**Gap between filled and empty levels and change in volume per atom for a set of germanium-doped crystals that contain sulfur**

For each of 12 germanium-doped crystals that contain sulfur, the table lists the gap between filled and empty levels and change in volume per atom. These are computed values, obtained with r2SCAN+rVV10 as implemented in the unnamed code.

```
crystal,crystal structure,defect,gap between filled and empty levels (eV),change in volume (%)
InS,Pnnm,"Ge-doped, cell of 32 atoms",1.274,4.800
Cu2ZnSnS4,I-4,"Ge-doped, cell of 32 atoms",0.252,2.220
ZnS,P6_3mc,"Ge-doped, cell of 32 atoms",1.320,2.187
Sb2S3,Pnma,"Ge-doped, cell of 40 atoms",0.966,1.738
CuCSN,R3m,"Ge-doped, cell of 52 atoms",0.509,1.131
Zn2AlCuS4,I-42m,"Ge-doped, cell of 40 atoms",0.179,1.021
BeS,zinc blende,"Ge-doped, cell of 54 atoms",0.000,0.953
SiS2,Ibam,"Ge-doped, cell of 48 atoms",2.830,0.454
AlGa7Se5S3,P3m1,"Ge-doped, cell of 48 atoms",0.000,0.384
ZrS2,CdI2 type,"Ge-doped, cell of 27 atoms",0.000,-0.323
Sn2Sb2Te4S,P-3m1,"Ge-doped, cell of 36 atoms",0.000,-1.771
Bi4Sb2Te8S,C2/m,"Ge-doped, cell of 30 atoms",0.000,-1.894
```

In most cases, the crystals with a larger gap between filled and empty levels are also those with a larger change in volume per atom. One exception is Ge-doped SiS2. Its gap between filled and empty levels is larger than that of Ge-doped Cu2ZnSnS4 (2.830 eV against 0.252 eV), and still its change in volume per atom, at 0.454 %, is smaller than that of Ge-doped Cu2ZnSnS4, at 2.220 %.